Shear modulus and volume per atom of crystals of space group Pmmm

Here are 9 crystals of space group Pmmm, each with its shear modulus and volume per atom as calculated with PBE in VASP 6.6.1.

| crystal | shear modulus (GPa) | volume per atom (Å³) |
|---|---|---|
| CoNiW2 | 120 | 13.28 |
| Hf2TiRuN4 | 102 | 10.84 |
| Sc3AlN4 | 152 | 10.85 |
| ScAlIn2N4 | 109 | 11.65 |
| Y2Sc3AlN6 | 71 | 12.29 |
| YScAlN3 | 113 | 11.79 |
| ZnNi2Re | 76 | 12.61 |
| TaAlB4 | 139 | 8.86 |
| NiIrW2 | 133 | 14.39 |

Of all entries, Sc3AlN4 has the highest shear modulus (152 GPa) and Y2Sc3AlN6 the lowest shear modulus (71 GPa). Sorting by shear modulus leaves the volume per atom scattered without a visible pattern. As a rule, PBE overestimates volumes slightly and so underestimates densities slightly. These calculations do not show whether all of these crystals can be made. Some of them exist only on paper.